Computed density, density of states near the Fermi level, Fermi velocity and mean nearest-neighbour distance of selected crystals of space group P-3m1

This table collects calculated density, density of states near the Fermi level, Fermi velocity and mean nearest-neighbour distance for 10 crystals of space group P-3m1, obtained with PBEsol in VASP.

```
crystal  density (g/cm³)  DOS within 0.2 eV of the Fermi level (states/eV per atom)  mean Fermi velocity (×10⁵ m/s)  mean nearest-neighbour distance (Å)
InAg2Au           12.033                                                      0.297                            10.4                                2.866
AgAu2             16.487                                                      0.272                            12.8                                2.857
InCuSn2            7.440                                                      0.363                             9.3                                2.741
In2CuAg            8.264                                                      0.425                            10.4                                2.663
CrNiTe2            8.033                                                      0.649                             3.9                                2.663
ZnFeTe2            8.087                                                      0.346                             4.4                                2.601
ZnNiSn2            8.031                                                      0.384                             8.9                                2.554
ZnAl2Pt            7.546                                                      0.449                             8.3                                2.532
NiSnS2             5.827                                                      0.639                             5.1                                2.477
ZrAlN2             5.856                                                      0.239                             7.1                                2.136
```

The largest mean nearest-neighbour distance belongs to InAg2Au, at 2.866 Å, while ZrAlN2 has the smallest, at 2.136 Å. As a tendency, the mean nearest-neighbour distance increases with the density, so crystals with a higher density mostly show a larger mean nearest-neighbour distance. Compared with InCuSn2, ZnFeTe2 has a higher density (8.087 g/cm³ against 7.440 g/cm³) but a smaller mean nearest-neighbour distance (2.601 Å against 2.741 Å), which runs against the trend.